### Defect formation energy and maximum shift of a host atom in point defects in crystals that contain indium, computed values

Below are defect formation energy and maximum shift of a host atom for 12 point defects in crystals that contain indium. All numbers come from LDA calculations run in Quantum ESPRESSO 7.5.

| crystal | crystal structure | defect | defect formation energy (eV) | max. shift of a host atom (Å) |
|---|---|---|---|---|
| InAg3 | Cu3Au type | Ag-on-In antisite, cell of 32 atoms | 0.165 | 0.02 |
| In2Bi | P6_3/mmc | Bi-on-In antisite (14-fold site), cell of 36 atoms | 0.062 | 0.21 |
| Ga3InGeO8 | Cm | O vacancy (site 2 of 8), cell of 25 atoms | 4.656 | 0.25 |
| GaIn2N3 | P3m1 | N vacancy (site 1 of 6), cell of 35 atoms | 1.884 | 0.14 |
| InSb | zinc blende | In-on-Sb antisite, cell of 32 atoms | 1.147 | 0.06 |
| In4As3P | Pmm2 | In interstitial, cell of 33 atoms | 2.656 | 0.30 |
| InGaZnO4 | R3m | Ga-on-Zn antisite, cell of 28 atoms | -0.188 | 0.09 |
| YScInN3 | P3m1 | Sc-on-In antisite, cell of 24 atoms | -4.312 | 0.06 |
| GaIn3N4 | P6_3mc | In-on-Ga antisite, cell of 32 atoms | 1.314 | 0.16 |
| AlIn2Sb3 | P3m1 | In-on-Al antisite, cell of 24 atoms | 0.074 | 0.13 |
| AlGaIn2O6 | P-6m2 | O vacancy (next to 3 Al), cell of 29 atoms | 6.760 | 0.04 |
| InAs | zinc blende | As-on-In antisite, cell of 32 atoms | 1.298 | 0.02 |

With defect formation energies of 1.314 eV and 1.298 eV, the In-on-Ga antisite in GaIn3N4 and the As-on-In antisite in InAs are close, but their maximum shifts of a host atom of 0.16 Å and 0.02 Å are not. Within this set, the maximum shift of a host atom cannot be read off from the defect formation energy. Neutral defects only. Atoms are exchanged with the pure elements in computing the energies.